Listed below are the distance to the site's neighbours, substitution energy and change in volume per atom of 8 yttrium-doped crystals, as calculated with PET-OMat-S+D3(BJ) in UPET 0.3.1.

| crystal | crystal structure | defect | mean distance to neighbours (Å) | substitution energy (eV) | change in volume (%) |
|---|---|---|---|---|---|
| ThSnI6 | P-31c | Y-doped, cell of 32 atoms | 3.02 | 0.32 | −1.0 |
| Hf5Se4S6 | P3m1 | Y-doped, cell of 45 atoms | 2.69 | 0.28 | 0.8 |
| Sr2ZrHfO6 | I4/m | Y-doped, cell of 30 atoms | 2.59 | 0.61 | −1.4 |
| La2O3 | P-3m1 | Y-doped, cell of 30 atoms | 2.42 | −0.10 | −1.4 |
| LaNbO4 | C2/c | Y-doped, cell of 24 atoms | 2.39 | 0.00 | −3.2 |
| ZrO2 | P4_2/nmc | Y-doped, cell of 24 atoms | 2.28 | 2.07 | 1.8 |
| ZrHf3O8 | I-42m | Y-doped, cell of 48 atoms | 2.23 | 1.30 | 1.5 |
| ScAlGa2N4 | P-42m | Y-doped, cell of 32 atoms | 2.18 | 0.90 | 1.6 |

The highest substitution energy in the table belongs to Y-doped ZrO2, at 2.07 eV, and the lowest to Y-doped La2O3, at −0.10 eV. Sorting by change in volume per atom brings out a trend: the substitution energy is mostly higher where the change in volume per atom is larger, even if not in every case. Against this tendency, Y-doped Hf5Se4S6 has a larger change in volume per atom than Y-doped Sr2ZrHfO6 (0.8 % against −1.4 %) but a lower substitution energy (0.28 eV against 0.61 eV). A mean substitution energy of 1.33 eV is found for the 3 crystals that contain zirconium, and one of 0.28 eV for all others. All defects are taken as neutral. Their energies refer to exchange of atoms with the pure elements.